**Computed work function and mean nearest-neighbour distance of films with (100) faces**

Below you will find work function and mean nearest-neighbour distance of 13 films with (100) faces. The numbers come from PBEsol calculations run in the unnamed code.

```
crystal         crystal structure                     film  work function (eV)  mean nearest-neighbour distance (Å)
In3SbTe2(100)                Immm                    4.3 Å               4.380                                2.879
Ti2In5(100)                P4/mbm                    5.0 Å               3.920                                2.852
BaAg2Ge2(100)                   –   9 Å, Ag at the surface               3.741                                2.720
AuSn4(100)                   Ccce                    6.6 Å               4.133                                2.682
NiAg2Sn(100)               P4/nmm                    4.2 Å               4.315                                2.612
NbAl2Ni(100)                I-4m2                    9.4 Å               4.222                                2.548
Al2Cu3Sn(100)                   –  11 Å, Sn at the surface               4.170                                2.523
ReGe2(100)                   C2/m                   12.0 Å               4.694                                2.522
MnCoF4(100)                  Cmmm                   10.1 Å               5.244                                2.013
Mg3Zn2O5(100)                C2/m                    8.6 Å               5.105                                1.975
VCoB2(100)                  I-4m2                    5.9 Å               4.625                                1.928
Co2Ru3B10(100)                  –   7 Å, Co at the surface               5.082                                1.852
SiGeO4(100)                  C2/m                    4.4 Å               6.479                                1.749
```

In most cases a larger mean nearest-neighbour distance goes along with a smaller work function. In3SbTe2(100) goes against this: its mean nearest-neighbour distance is larger than that of AuSn4(100) (2.879 Å against 2.682 Å), yet its work function is larger (4.380 eV against 4.133 eV). The work function is largest for SiGeO4(100), at 6.479 eV, and smallest for BaAg2Ge2(100), at 3.741 eV.